### Formation energy, volume per atom and density of crystals that contain bismuth

The table below lists the formation energy, volume per atom and density of 9 crystals that contain bismuth, all calculated with PBE in Quantum ESPRESSO. Volumes from PBE tend to be a little larger than measured ones, which makes the densities a little too low.

| crystal | structure | formation energy (eV/atom) | volume per atom (Å³) | density (g/cm³) |
|---|---|---|---|---|
| BiAsO4 | Cmmm | -0.95 | 13.368 | 7.202 |
| La2Y2Bi3Sb | P4/mmm | -1.02 | 33.785 | 7.399 |
| LiZr2BiO6 | P4/mmm | -2.38 | 14.097 | 5.823 |
| K2NbBiO6 | Fm-3m | -1.79 | 14.011 | 5.642 |
| NiBiO3 | R3c | -0.93 | 11.688 | 8.970 |
| In3Au8Bi | P-6m2 | -0.03 | 20.609 | 14.296 |
| YBi2 | Cmce | -0.56 | 30.669 | 9.148 |
| AlBiO4 | P3_221 | -1.48 | 16.667 | 4.981 |
| Sr2Ag2BiAs | P-6m2 | -0.67 | 28.324 | 6.594 |

On the whole, density goes up with formation energy: where the formation energy is higher, the density tends to be higher too. This does not hold for AlBiO4 and LiZr2BiO6, though: the formation energy of AlBiO4 is higher (-1.48 eV/atom compared with -2.38 eV/atom), yet its density is lower than that of LiZr2BiO6 (4.981 g/cm³ compared with 5.823 g/cm³).

The same thing happens with Sr2Ag2BiAs and La2Y2Bi3Sb. With -0.67 eV/atom, Sr2Ag2BiAs has the higher formation energy (against -1.02 eV/atom for La2Y2Bi3Sb), but its density is lower: 6.594 g/cm³ against 7.399 g/cm³. 5 of the crystals contain oxygen. Their formation energy averages -1.51 eV/atom, while the others come to -0.57 eV/atom.